This table lists the formation energy and volume per atom of 13 crystals that contain lead. The values were calculated with PBEsol in VASP 6.6.1. The mean atomic mass depends only on the chemical formula. It is therefore not a calculated property.

```
crystal      structure  mean atomic mass (u)  formation energy (eV/atom)  volume per atom (Å³)
Hg2Pb6Se5S3         Pm                   133                       −0.42                 26.99
Fe2SnPbO6        Fm-3m                    53                       −1.19                 10.99
Si4Sn3Pb9         P3m1                   146                        0.38                 33.72
MgPbS2            R-3m                    74                       −0.96                 21.50
NaPbAs          P4/nmm                   102                       −0.10                 29.63
ZrPb2O6          P-3m1                    67                       −1.72                 12.07
HgPb3Se4           R3m                   142                       −0.26                 35.18
NaPb5          P-42_1m                   176                        0.04                 32.41
SiPb             I-4m2                   118                        0.50                 23.43
MgSc2PbO6         Imm2                    42                       −2.54                 12.13
CdSnPb3S5         I4mm                   101                       −0.51                 24.35
ZnCu2PbS4         Ama2                    66                       −0.34                 19.96
CaHf2PbO6         Amm2                    70                       −3.05                 13.37
```

The highest formation energy in the table belongs to SiPb (0.50 eV/atom). The lowest formation energy belongs to CaHf2PbO6 (−3.05 eV/atom). The formation energy and the mean atomic mass seem to rise together. There may be exceptions to this. One exception can be seen when Fe2SnPbO6 is compared with CaHf2PbO6. Fe2SnPbO6 has the higher formation energy, −1.19 eV/atom against −3.05 eV/atom. But its mean atomic mass is lower, 53 u against 70 u. A mean formation energy of −2.12 eV/atom is found for the 4 crystals that contain oxygen. The remaining crystals give a mean of −0.19 eV/atom.

Calculations of this kind do not show whether all of these crystals can be made. Some of them exist only on paper.